### Computed Young's modulus, elastic constant C13, elastic constant C44 and elastic constant C12 for crystals of space group P4/mmm

The table gives the Young's modulus, elastic constant C13, elastic constant C44 and elastic constant C12 calculated for 13 crystals of space group P4/mmm. The calculations were performed with MACE at the MACE-MPA-0 level.

```
crystal	Young's modulus (GPa)	C13 (GPa)	C44 (GPa)	C12 (GPa)
TiCo2Ir	258.9	166	143.0	193.4
Fe2CoNi4Pd	234.5	156	124.9	92.0
EuTi2PbO6	245.2	114	97.2	116.8
Ta3AlRu2	203.7	133	81.2	147.1
Co2PdRuSi8	113.0	153	69.7	131.9
Ba2GePbO6	174.7	72	67.7	64.5
SrCuO2	157.4	41	42.5	108.2
CaMgZr2P4	135.4	33	38.2	26.1
CuPbS2	72.8	39	22.7	52.3
ZrHgSeO2	110.6	27	21.8	72.7
Sc2PI3	61.4	8	16.1	24.7
GdTiSO2	112.1	64	14.9	132.2
Ba2SrBiP	34.9	20	10.1	16.7
```

Among the crystals considered, TiCo2Ir has the highest elastic constant C13, at 166 GPa, while the lowest elastic constant C13, 8 GPa, is obtained for Sc2PI3. On the whole, crystals with a higher elastic constant C44 are found to have a higher elastic constant C13. Contrary to this tendency, CaMgZr2P4 has a higher elastic constant C44 than GdTiSO2 (38.2 GPa against 14.9 GPa), while its elastic constant C13 is lower (33 GPa against 64 GPa). When the crystals are grouped, the 3 that contain cobalt show a mean elastic constant C13 of 158 GPa, while the remainder show 55 GPa.